For 12 crystals of space group P-3m1 we ran PET-MAD-S 1.6 calculations in UPET 0.3.1. The table shows the resulting bulk modulus, density, formation energy and longitudinal speed of sound.

| crystal | bulk modulus (GPa) | density (g/cm³) | formation energy (eV/atom) | longitudinal speed of sound (km/s) |
|---|---|---|---|---|
| HfTa2N3 | 253.74 | 14.666 | −1.315 | 5.13 |
| Hf2TiC3 | 221.64 | 10.380 | −1.078 | 6.64 |
| AlCu2Ru | 156.19 | 8.218 | 0.100 | 5.40 |
| ScAl2Ru3 | 177.93 | 7.763 | −0.651 | 6.10 |
| Zr3Mo3C2N4 | 252.70 | 7.592 | −0.547 | 7.48 |
| Cd2PbSe2S | 62.75 | 7.178 | −0.675 | 3.69 |
| Sc3CuRu2 | 118.03 | 6.769 | −0.561 | 5.19 |
| BaCd2As2 | 48.13 | 6.142 | −0.818 | 3.72 |
| GeSn2S3 | 56.38 | 4.873 | −0.328 | 4.51 |
| CsTlBr2 | 15.09 | 4.851 | −1.581 | 2.15 |
| K3Mg2CdF9 | 73.26 | 3.598 | −3.305 | 5.86 |
| Ca2MgF6 | 91.54 | 3.277 | −4.052 | 6.51 |

The bulk modulus ranges from 15.09 GPa for CsTlBr2 up to 253.74 GPa for HfTa2N3. On the whole, a higher bulk modulus goes with a higher density in this table. Expect some exceptions. Not every pair follows this. For Ca2MgF6 the bulk modulus is 91.54 GPa and the density is 3.277 g/cm³. For BaCd2As2 they are 48.13 GPa and 6.142 g/cm³. So the higher bulk modulus here comes with the lower density.